For 11 crystals that contain lead, the table gives the formation energy and minimum direct gap as calculated with PBEsol in VASP.

```
crystal	structure	formation energy (eV/atom)	minimum direct gap (eV)
ZnHg2PbS4	R3m	-0.32	0.49
Hf2Pb3S7	I4/mmm	-0.89	1.16
SnPb6Te7	R-3m	-0.36	0.52
Hg3Pb2Te5	I-4m2	-0.11	0.50
CsAgPb2I6	P4/mmm	-0.61	0.82
HfTi2Pb3O9	P-3m1	-2.48	2.18
PtPb4O6	R-3c	-0.93	0.30
ZnPb6Te7	R-3m	-0.32	0.46
CdPb3Se4	C2/m	-0.51	0.69
SnPbF4	R-3m	-2.28	3.33
Rb2GePbO4	C2	-1.53	2.73
```

- Of all the crystals listed, Hg3Pb2Te5 has the highest formation energy (-0.11 eV/atom) and HfTi2Pb3O9 the lowest (-2.48 eV/atom).
- On the whole, the minimum direct gap is smaller where the formation energy is higher.
- Compare SnPb6Te7 with PtPb4O6. The formation energy of SnPb6Te7 is higher (-0.36 eV/atom against -0.93 eV/atom), while its minimum direct gap is larger (0.52 eV against 0.30 eV).